Bulk modulus, maximum zone-centre phonon frequency without LO shift, formation energy and elastic constant C11 across a set of crystals that contain zirconium

The entries of the following table give the bulk modulus, maximum zone-centre phonon frequency without LO shift, formation energy and elastic constant C11 of 15 crystals that contain zirconium, as computed with PET-OMat-S in UPET 0.3.1.

| crystal | bulk modulus (GPa) | max. phonon at Γ, no LO shift (cm⁻¹) | formation energy (eV/atom) | C11 (GPa) |
|---|---|---|---|---|
| Zr4HfC2N3 (R-3m) | 230 | 582.5 | -1.51 | 427.58 |
| ZrTiN2 (P4/mmm) | 255 | 536.9 | -1.73 | 425.95 |
| Zr2Ta3CrN6 (P3m1) | 256 | 611.9 | -1.00 | 390.12 |
| ZrGeN2 (P4/mmm) | 179 | 424.7 | -0.57 | 307.19 |
| ScZrPt4 (F-43m) | 192 | 260.1 | -0.90 | 276.58 |
| LuZrPt4 (F-43m) | 185 | 249.0 | -0.95 | 260.63 |
| ZrInFeCo (F-43m) | 142 | 217.7 | -0.16 | 246.75 |
| Zr2Co2SbAs (R3m) | 128 | 254.3 | -0.80 | 228.63 |
| ZrHfCu2Si4 (P4mm) | 128 | 349.4 | -0.49 | 225.84 |
| Zr2AgC (P6_3/mmc) | 110 | 535.5 | -0.50 | 196.76 |
| ZrGaAu (half-Heusler) | 120 | 188.2 | -0.57 | 167.35 |
| ZrHfNb4 (F-43m) | 137 | 286.0 | 0.05 | 156.32 |
| Zr3Hf2In (P-6m2) | 93 | 181.2 | -0.07 | 146.96 |
| ZrHfAlPt (F-43m) | 118 | 236.5 | -0.38 | 135.62 |
| Zr2NiAg (P4/mmm) | 110 | 170.8 | -0.19 | 117.67 |

At 256 GPa, the bulk modulus of Zr2Ta3CrN6 is highest among these crystals, and at 93 GPa, that of Zr3Hf2In is lowest. The bulk modulus and the elastic constant C11 broadly rise together. Where the bulk modulus is higher, the elastic constant C11 is usually higher too.

The trend does not hold for every pair. For Zr2Ta3CrN6 the bulk modulus is 256 GPa, higher than the 230 GPa of Zr4HfC2N3, but the elastic constant C11 of Zr2Ta3CrN6 is 390.12 GPa, which is lower than the 427.58 GPa found for Zr4HfC2N3. Averaged over the 4 crystals that contain nitrogen, the bulk modulus is 230 GPa, compared with 133 GPa for the others.